Below are extinction coefficient at 193 nm, onset of strong absorption and band gap of 13 crystals that contain oxygen. None of the values is measured. They were computed in VASP 6.6.1 with TASK. These calculations start from structures relaxed with HSE06. The mean atomic mass column needs no calculation. The formula alone fixes it.

```
crystal           structure  extinction coefficient at 193 nm  onset of absorption above 10 per μm (eV)  band gap (eV)  mean atomic mass (u)
MgSiO3                  R-3                             0.000                                     9.533          8.867                 20.08
Mg5CdO6               P-6m2                             0.146                                     6.490          3.248                 27.49
Ca2GeO4              I4/mmm                             0.154                                     6.404          4.977                 30.97
Mg5HgO6               P-6m2                             0.179                                     6.177          0.694                 34.84
Ba2SnO4              I4/mmm                             0.317                                     5.514          4.286                 65.34
YAlO3      cubic perovskite                             0.364                                     6.075          4.226                 32.78
LaYAl2O6             P4/mmm                             0.444                                     5.867          4.514                 37.78
LaAlO3     cubic perovskite                             0.470                                     5.797          4.855                 42.78
BaO               NiAs type                             0.590                                     5.270          3.950                 76.66
PbTiO3                 P4mm                             1.001                                     4.189          2.851                 60.61
Ti2SnPbO6              I4mm                             1.075                                     3.371          1.992                 51.76
TiSnO3                 P4mm                             1.106                                     3.241          1.829                 42.91
Ba2TaBiO6              C2/m                             1.317                                     4.268          3.471                 76.06
```

For onset of strong absorption, MgSiO3 leads with 9.533 eV. TiSnO3 comes last with 3.241 eV. The trend is negative. A higher onset of strong absorption usually comes with a lower extinction coefficient at 193 nm. LaYAl2O6 goes against this trend. Its onset of strong absorption is higher than that of Ba2SnO4, 5.867 eV against 5.514 eV. Yet its extinction coefficient at 193 nm is higher, 0.444 against 0.317.